# Calculated values of change in volume per atom and distance to the site's neighbours for calcium-doped crystals that contain oxygen

Calculations with PET-OMat-S+D3(BJ), carried out in UPET, gave the change in volume per atom and distance to the site's neighbours of 10 calcium-doped crystals that contain oxygen shown in the table.

```json
[
  {"crystal": "LaNbO4", "crystal structure": "C2/c", "defect": "Ca-doped, cell of 24 atoms", "change in volume (%)": -2.1, "mean distance to neighbours (Å)": 2.48},
  {"crystal": "Y2TaNbO8", "crystal structure": "C2", "defect": "Ca-doped, cell of 24 atoms", "change in volume (%)": 1.1, "mean distance to neighbours (Å)": 2.42},
  {"crystal": "BaSrTi2O6", "crystal structure": "Cm", "defect": "Ca-doped, cell of 40 atoms", "change in volume (%)": -1.3, "mean distance to neighbours (Å)": 2.81},
  {"crystal": "Ga2O3", "crystal structure": "C2/m", "defect": "Ca-doped, cell of 30 atoms", "change in volume (%)": 3.6, "mean distance to neighbours (Å)": 2.15},
  {"crystal": "Sr2NiTeO6", "crystal structure": "I4/m", "defect": "Ca-doped, cell of 30 atoms", "change in volume (%)": -1.0, "mean distance to neighbours (Å)": 2.63},
  {"crystal": "KSbO3", "crystal structure": "R-3", "defect": "Ca-doped, cell of 40 atoms", "change in volume (%)": -2.0, "mean distance to neighbours (Å)": 2.59},
  {"crystal": "ZrO2", "crystal structure": "P2_1/c", "defect": "Ca-doped, cell of 24 atoms", "change in volume (%)": 2.9, "mean distance to neighbours (Å)": 2.34},
  {"crystal": "LaY2Sc3O9", "crystal structure": "Cm", "defect": "Ca-doped, cell of 30 atoms", "change in volume (%)": 0.6, "mean distance to neighbours (Å)": 2.43},
  {"crystal": "Sr2ZrHfO6", "crystal structure": "I4/m", "defect": "Ca-doped, cell of 30 atoms", "change in volume (%)": -0.9, "mean distance to neighbours (Å)": 2.68},
  {"crystal": "ScIn3O6", "crystal structure": "R3", "defect": "Ca-doped, cell of 40 atoms", "change in volume (%)": 1.8, "mean distance to neighbours (Å)": 2.31}
]
```

On the whole, the distance to the site's neighbours and the change in volume per atom moved in opposite directions: crystals whose distance to the site's neighbours was larger mostly had a smaller change in volume per atom. An exception was Ca-doped Sr2ZrHfO6, whose distance to the site's neighbours of 2.68 Å exceeded the 2.48 Å of Ca-doped LaNbO4, while its change in volume per atom of -0.9 % was larger than the -2.1 % of Ca-doped LaNbO4. The 3 crystals that contain strontium had a mean change in volume per atom of -1.1 %, compared with 0.8 % for the remainder.